Calculated density of states near the Fermi level, substitution energy and change in volume per atom of point defects in crystals that contain strontium

In this table, 11 point defects in crystals that contain strontium appear with their density of states near the Fermi level, substitution energy and change in volume per atom. None of the numbers were measured. All were calculated with r2SCAN in VASP 6.6.1.

\begin{tabular}{lrrrrr}
\hline
crystal & crystal structure & defect & DOS within 0.4 eV of the Fermi level (states/eV per atom) & substitution energy (eV) & change in volume (\%) \\
\hline
Sr3Hf2TaO9 & P4/mmm & N-doped, cell of 30 atoms & 0.11 & 2.203 & 0.25 \\
Sr2TiNbO6 & I4/m & K-doped, cell of 30 atoms & 0.19 & 1.528 & -0.37 \\
Sr3CrN3 & P6\_3/m & Fe-doped, cell of 28 atoms & 0.20 & 1.025 & -0.79 \\
SrNb2PbO6 & P4/mmm & P-doped, cell of 30 atoms & 0.28 & 4.171 & 3.90 \\
SrAg2Si2 & I4/mmm & La-doped, cell of 25 atoms & 0.29 & -0.927 & -0.46 \\
SrSi2 & I4\_1/amd & K-doped, cell of 30 atoms & 0.31 & 1.892 & 0.29 \\
SrGa2 & P6/mmm & La-doped, cell of 24 atoms & 0.38 & -0.522 & -1.07 \\
SrAlSi & P-6m2 & Sb-doped, cell of 24 atoms & 0.39 & -0.034 & 1.73 \\
Sr2InPd2 & C2/c & Hg-doped, cell of 30 atoms & 0.43 & 0.352 & -0.33 \\
SrN2 & I4/mmm & O-doped, cell of 24 atoms & 0.52 & -1.592 & 0.02 \\
SrPd2Ge2 & I4/mmm & La-doped, cell of 25 atoms & 0.53 & -0.679 & -0.49 \\
\hline
\end{tabular}

At the top end of the density of states near the Fermi level range stands La-doped SrPd2Ge2 with 0.53 states/eV per atom. The bottom end is N-doped Sr3Hf2TaO9 with 0.11 states/eV per atom. A higher substitution energy usually comes with a lower density of states near the Fermi level in this table, with some exceptions. Against this tendency, Hg-doped Sr2InPd2 has a higher substitution energy than La-doped SrAg2Si2 (0.352 eV against −0.927 eV) but a higher density of states near the Fermi level (0.43 states/eV per atom against 0.29 states/eV per atom). The 3 crystals that contain oxygen have a mean density of states near the Fermi level of 0.19 states/eV per atom. For the others, the mean is 0.38 states/eV per atom. All defects are taken as neutral. Their energies refer to exchange of atoms with the pure elements.